Hydrogen interstitials, maximum shift of a host atom and defect formation energy

Values for maximum shift of a host atom and defect formation energy of 12 hydrogen interstitials come from PET-OMAD-S calculations run in UPET 0.3.1.

\begin{tabular}{lrrrr}
\hline
crystal & crystal structure & defect & max. shift of a host atom (Å) & defect formation energy (eV) \\
\hline
Al12Mo & Im-3 & H interstitial, cell of 27 atoms & 0.02 & 0.1 \\
WP & Pnma & H interstitial, cell of 33 atoms & 0.05 & 0.8 \\
MoN & P6\_3/mmc & H interstitial, cell of 33 atoms & 0.07 & 1.6 \\
TaN & NiAs type & H interstitial, cell of 37 atoms & 0.10 & 1.3 \\
WMoN2 & Pmm2 & H interstitial, cell of 33 atoms & 0.12 & 1.2 \\
SiC & P6\_3mc & H interstitial, cell of 49 atoms & 0.15 & 1.7 \\
Ga3In5Ir4 & P-43m & H interstitial, cell of 49 atoms & 0.15 & 0.2 \\
WSi2 & I4/mmm & H interstitial, cell of 28 atoms & 0.16 & 1.2 \\
PbSe & rock salt & H interstitial, cell of 33 atoms & 0.36 & 1.0 \\
Ga2HgS4 & I-4 & H interstitial, cell of 36 atoms & 0.36 & 0.4 \\
Si3Ge & Cm & H interstitial, cell of 25 atoms & 0.45 & 1.3 \\
Al4PN3 & P-43m & H interstitial, cell of 65 atoms & 1.02 & 0.3 \\
\hline
\end{tabular}

At 1.02 Å, the maximum shift of a host atom of the H interstitial in Al4PN3 is the largest here. The maximum shift of a host atom of the H interstitial in Al12Mo, 0.02 Å, is the smallest. In this set, the maximum shift of a host atom shows no clear trend with the defect formation energy. Mean maximum shift of a host atom: 0.07 Å for the 3 crystals that contain molybdenum, 0.31 Å for the others.

Only neutral defects are considered, and their energies assume atoms are exchanged with the pure elements.